**Density of states near the Fermi level and elastic constant C11 in crystals of two elements**

This entry lists 8 crystals of two elements together with their density of states near the Fermi level and elastic constant C11, which I obtained from PW91 calculations in VASP.

```
crystal             DOS within 0.2 eV of the Fermi level (states/eV per atom)  C11 (GPa)
ScSe (NiAs type)                                                         0.69        126
AlFe (CsCl type)                                                         1.12        260
Li3Cd (Fm-3m)                                                            0.47         26
FePt3 (Cu3Au type)                                                       1.21        297
Li3Au (Fm-3m)                                                            0.33         37
MgAu (CsCl type)                                                         0.29        101
Li3Y (Fm-3m)                                                             1.22         16
MgAg (CsCl type)                                                         0.29         80
```

- In this set the elastic constant C11 is lowest for Li3Y (16 GPa) and highest for FePt3 (297 GPa).
- As far as I can tell, the elastic constant C11 and the density of states near the Fermi level vary independently in this table.
- For the 3 entries that contain lithium, the mean elastic constant C11 comes to 26 GPa, compared with 173 GPa for all others.